**Data set of maximum zone-centre phonon frequency without LO shift, volume per atom and minimum optical phonon frequency for crystals of space group C2/m**

Here you will find calculated values of the maximum zone-centre phonon frequency without LO shift, volume per atom and minimum optical phonon frequency for 19 crystals of space group C2/m. The calculations were done with MEAM in LAMMPS 22 Jul 2025. The column with the mean atomic mass is derived from the formula of each crystal rather than calculated.

```
crystal,"max. phonon at Γ, no LO shift (cm⁻¹)",volume per atom (Å³),mean atomic mass (u),min. optical phonon at Γ (cm⁻¹)
CoNi6,291,11.0,58.7,149.7
CoNi5,315,11.0,58.7,168.3
FeNi4,294,11.2,58.1,148.6
MnCo3,261,11.2,57.9,132.4
MnFe2CoNi8,307,11.3,57.9,131.8
MnFeCo2Ni4,310,11.3,57.9,133.7
Ni3Cu4,270,11.4,61.5,116.9
Fe2Co2Ni,437,11.5,57.6,117.8
Fe5Co2,293,11.5,56.7,98.5
Ni2Cu5,252,11.5,62.2,112.6
MnFeNi2,261,11.6,57.0,134.7
NiCu4,249,11.6,62.6,128.7
Fe4Ni,277,11.7,56.4,128.4
Ni4Pd,269,11.8,68.2,139.7
Ni3Pd,283,12.1,70.6,132.1
Co3Pd,324,12.2,70.8,122.2
Ni3Pd2,243,12.7,77.8,123.1
MgAl4,290,17.8,26.4,144.2
Li4Mg,485,21.3,10.4,181.6
```

The volume per atom hardly separates MnFe2CoNi8 (11.3 Å³) from Fe2Co2Ni (11.5 Å³), whereas the maximum zone-centre phonon frequency without LO shift does: 307 cm⁻¹ for MnFe2CoNi8 and 437 cm⁻¹ for Fe2Co2Ni. Comparing the volume per atom with the maximum zone-centre phonon frequency without LO shift across the table, no clear pattern appears. The mean volume per atom is 11.6 Å³ for the 14 crystals that contain nickel and 14.8 Å³ for all the others.